### Crystals that contain vanadium: formation energy and density of states near the Fermi level

We calculated formation energy and density of states near the Fermi level for 14 crystals that contain vanadium with PBE. VASP was used for all runs. The results are listed below.

| crystal | formation energy (eV/atom) | DOS within 0.2 eV of the Fermi level (states/eV per atom) |
|---|---|---|
| ZrVSnC (Pmm2) | 0.584 | 0.788 |
| HfV2Co2 (I4/mmm) | 0.064 | 0.844 |
| V2Si3C5 (P3m1) | −0.052 | 0.403 |
| TiVAl2 (P4/mmm) | −0.313 | 0.781 |
| VWN (P4/nmm) | −0.343 | 0.433 |
| Ta2NbV2C5 (Immm) | −0.536 | 0.462 |
| Zr2VPd3Si3 (Amm2) | −0.796 | 0.480 |
| Ta3V3N4 (P4mm) | −0.921 | 0.479 |
| Ti3VCN (Imm2) | −0.926 | 0.535 |
| TaVN2 (P-3m1) | −0.964 | 0.437 |
| ZrV4N5 (R-3m) | −1.088 | 0.705 |
| HfV3N4 (P4/mmm) | −1.121 | 0.852 |
| Li2VOsO6 (R3) | −1.789 | 0.563 |
| Ba2VPO6 (P4/mmm) | −2.252 | 0.219 |

For HfV3N4 the density of states near the Fermi level is 0.852 states/eV per atom, the highest value here. For Ba2VPO6 it is 0.219 states/eV per atom, the lowest value. In this table the formation energy and the density of states near the Fermi level show no clear relation.